## Calculated band gap and effective hole mass for crystals of two elements

Below are the calculated band gap and effective hole mass of 7 crystals of two elements. The calculations used LDA as implemented in GPAW with local orbitals. All crystals were first relaxed with rev-vdW-DF2, and the calculations were then performed on the relaxed structures.

| crystal | band gap (eV) | hole mass (mₑ) |
|---|---|---|
| AlN (P6_3/mmc) | 1.79 | 1.656 |
| GeS (Pnma) | 0.99 | 0.416 |
| GeS (Cmcm) | 0.37 | 0.124 |
| PbS (Cmcm) | 0.93 | 0.186 |
| SnI2 (Pnma) | 1.74 | 0.922 |
| BrF3 (Cmc2_1) | 1.79 | 2.042 |
| SnCl2 (Pnma) | 2.95 | 1.466 |

Among these crystals, SnCl2 has the largest band gap, 2.95 eV, and GeS (Cmcm) has the smallest, 0.37 eV. As a rule, though not without exceptions, the effective hole mass is larger for crystals whose band gap is larger. The tendency does not hold for SnCl2 and BrF3. Although the band gap of SnCl2 is larger (2.95 eV compared with 1.79 eV), its effective hole mass of 1.466 mₑ is smaller than the 2.042 mₑ of BrF3. The 3 crystals that contain sulfur have a mean band gap of 0.76 eV, compared with 2.07 eV for the others.